Here, 15 sulfur vacancies are listed with their outward shift of the neighbours and gap between filled and empty levels. Each value was computed with r2SCAN in VASP.

```
crystal,crystal structure,defect,mean outward shift of neighbours (Å),gap between filled and empty levels (eV)
AlPS4,I-4,"S vacancy, cell of 29 atoms",-0.311,2.7
MgZn2S3,I-4m2,"S vacancy (next to 4 Zn), cell of 29 atoms",-0.240,2.7
Zn2Cd2SeS3,Pm,"S vacancy (site 3 of 3), cell of 31 atoms",-0.277,2.2
Zn3SeS2,C222_1,"S vacancy (site 2 of 2), cell of 23 atoms",-0.085,2.2
MgS,rock salt,"S vacancy, cell of 31 atoms",-0.066,1.7
Cd6SeS5,Cm,"S vacancy (site 4 of 5), cell of 23 atoms",-0.187,1.7
CdS,P6_3mc,"S vacancy (site 1 of 2), cell of 31 atoms",-0.324,1.5
ZnHgS2,R3m,"S vacancy (next to 1 Hg and 3 Zn), cell of 27 atoms",-0.078,1.2
ZrSn2S6,–,"S vacancy (next to 2 Sn and 1 Zr), sheet, cell of 26 atoms",0.121,0.8
Pb2SeS,R-3m,"S vacancy, cell of 27 atoms",-0.035,0.5
Ba2Li2CS,P-6m2,"S vacancy, cell of 23 atoms",-0.118,0.4
Pb5Se3S2,C2/m,"S vacancy, cell of 29 atoms",-0.024,0.4
ZrSnS4,Imma,"S vacancy (next to 1 Sn and 2 Zr), cell of 23 atoms",0.091,0.2
Hf2SnS6,–,"S vacancy (next to 3 Hf), sheet, cell of 26 atoms",0.320,0.0
PbS,rock salt,"S vacancy, cell of 31 atoms",-0.063,0.0
```

In most cases, a larger gap between filled and empty levels goes with a smaller outward shift of the neighbours. Comparing the S vacancy in ZrSn2S6 and the S vacancy in PbS shows an exception. The gap between filled and empty levels is larger for the S vacancy in ZrSn2S6 (0.8 eV) than for the S vacancy in PbS (0.0 eV). The outward shift of the neighbours, however, is larger for the S vacancy in ZrSn2S6 (0.121 Å) than for the S vacancy in PbS (−0.063 Å). The mean gap between filled and empty levels differs between two groups. It is 2.1 eV for the 4 crystals that contain zinc. It is 0.9 eV for the others.